The table below lists the change in volume per atom, substitution energy and distance to the site's neighbours of 7 molybdenum-doped crystals that contain arsenic, all calculated at the PBEsol level with VASP.

| crystal | crystal structure | defect | change in volume (%) | substitution energy (eV) | mean distance to neighbours (Å) |
|---|---|---|---|---|---|
| CdAs2O6 | P-31m | Mo-doped, cell of 27 atoms | 2.12 | -1.519 | 1.9489 |
| LaOs4As12 | Im-3 | Mo-doped, cell of 34 atoms | 1.15 | 1.443 | 2.5101 |
| Nb4As3P | C2 | Mo-doped, cell of 32 atoms | -0.57 | 0.962 | 2.5616 |
| NbAsO5 | P4/nmm | Mo-doped, cell of 28 atoms | 1.54 | -1.893 | 1.7812 |
| Li2NbAsO6 | R3 | Mo-doped, cell of 40 atoms | 0.38 | 2.799 | 1.9561 |
| NbAs | I4_1md | Mo-doped, cell of 36 atoms | -0.48 | 0.944 | 2.5800 |
| Nb2AsP | Cm | Mo-doped, cell of 24 atoms | -0.78 | 0.862 | 2.5324 |

In most cases, the crystal with the larger change in volume per atom of a given pair is the one with the smaller distance to the site's neighbours. The tendency does not hold for Mo-doped NbAs and Mo-doped Nb2AsP. Although the change in volume per atom of Mo-doped NbAs is larger (-0.48 % as against -0.78 %), its distance to the site's neighbours of 2.5800 Å is larger than the 2.5324 Å of Mo-doped Nb2AsP. For the other crystals the mean change in volume per atom is -0.17 %, while for the 3 that contain oxygen it is 1.35 %. All defects considered are neutral. Their energies are taken with respect to exchange of atoms with the pure elements.